Results for crystals of space group P4/mmm: entropy at 298 K and longitudinal speed of sound

This table collects entropy at 298 K and longitudinal speed of sound for 17 crystals of space group P4/mmm, all obtained from PET-OMAD-S calculations in UPET.

```
crystal    entropy at 298 K (J/(K·mol of atoms))  longitudinal speed of sound (km/s)
SrCaS2                                     31.91                                 5.7
Mg2AuRh                                    32.65                                 4.1
AgRu3                                      32.98                                 5.7
NbRhIr2                                    33.15                                 5.5
Cd3SnSe4                                   46.17                                 3.8
Y2SeS                                      32.96                                 5.0
Y2BiAs                                     39.91                                 4.1
ZrHfC2                                     19.04                                 6.6
LaYS2                                      32.32                                 5.1
Ta3NbC4                                    22.80                                 6.2
Mg4GeSn                                    33.11                                 4.9
ZnNiAu2                                    40.44                                 3.9
TiAlN2                                     13.07                                 9.9
TaAl3                                      27.57                                 4.8
Sr2CaBiN                                   38.42                                 4.2
LuBi2ClO4                                  27.00                                 3.9
Cd3SnS4                                    39.13                                 4.4
```

Sorting by entropy at 298 K shows a tendency: a higher entropy at 298 K is usually paired with a lower longitudinal speed of sound. The tendency does not hold for NbRhIr2 and LuBi2ClO4. Although NbRhIr2 has the higher entropy at 298 K, 33.15 J/(K·mol of atoms) against 27.00 J/(K·mol of atoms), its longitudinal speed of sound of 5.5 km/s is higher than the 3.9 km/s of LuBi2ClO4.